### Crystals that contain tellurium: elastic constant C12, elastic constant C44 and longitudinal speed of sound

Listed here are 13 crystals that contain tellurium together with their elastic constant C12, elastic constant C44 and longitudinal speed of sound, each value having been calculated at the SevenNet-0 level in SevenNet.

```
crystal	structure	C12 (GPa)	C44 (GPa)	longitudinal speed of sound (km/s)
Sn3TeSe2	P-3m1	21	35	3.3
NaBiTeSe	R3m	22	12	2.8
Cd8Te4Se3S	P3m1	31	9	3.0
GdScTe2	R-3m	32	44	3.6
Mg4TeSe3	P3m1	32	14	4.3
LuScTe2	R-3m	33	41	3.3
CdSn2Te2Se	P3m1	34	20	3.1
Mn2HgTe2Se	P3m1	36	8	3.2
Mg7HgTe2S6	P3m1	38	15	4.5
Zn3TeS2	P3m1	48	18	4.3
In2TeS	R-3m	52	11	3.1
AlAuTeSe	R3m	58	6	3.0
ThSbTe	P4/nmm	61	23	3.2
```

The elastic constant C12 and the elastic constant C44 show no evident connection across these crystals. The elastic constant C12 is highest for ThSbTe, with 61 GPa, and lowest for Sn3TeSe2, with 21 GPa.